The table summarizes PBEsol+DMFT results from w2dynamics for the quasiparticle mass enhancement and maximum instantaneous d-shell moment of 6 crystals of space group Amm2. Before these calculations, all structures were relaxed with r2SCAN. The calculations assume a paramagnet at 600 K.

```
crystal    mass enhancement  max. instantaneous moment of a d shell (μB)
WMoSi2Ge2              1.03                                          1.7
TiW2CN2                1.03                                          1.5
TiNbAl4                1.11                                          1.7
Ta2NbN3                1.03                                          1.6
Cu3SbS4                1.00                                          0.4
V3Rh5                  1.38                                          2.0
```

The maximum instantaneous d-shell moment and the quasiparticle mass enhancement tend to rise together, with a larger maximum instantaneous d-shell moment generally accompanied by a larger quasiparticle mass enhancement. At one end of the range sits V3Rh5, with a quasiparticle mass enhancement of 1.38. At the other end is Cu3SbS4, with 1.00.